Calculated densities of states near the Fermi level of crystals that contain nickel

In this exercise we work with 8 crystals that contain nickel, whose densities of states near the Fermi level were computed at the LDA level in CP2K 2026.2. All geometries come from an earlier relaxation with PBE. Mean atomic masses need no calculation of this kind, since they follow from the formula.

```
crystal,structure,mean atomic mass (u),DOS within 0.2 eV of the Fermi level (states/eV per atom)
ZnNiSn8,C222,107,0.5
Mn2ZnAl4Ni,Pmmm,43,0.4
Mn2Al4NiHg,Pmmm,60,0.5
Ni4N,P-43m,50,0.9
CoNiSiGe,P2_1,55,0.5
In2Ni3Cu3,R-3m,75,0.5
LaGa2Ni,Cmmm,84,0.7
CaNi2Si2,I4/mmm,43,0.6
```

At the top of the range stands Ni4N, with a density of states near the Fermi level of 0.9 states/eV per atom. At the bottom stands Mn2ZnAl4Ni, with 0.4 states/eV per atom. Comparing mean atomic mass with density of states near the Fermi level row by row, no consistent pattern appears.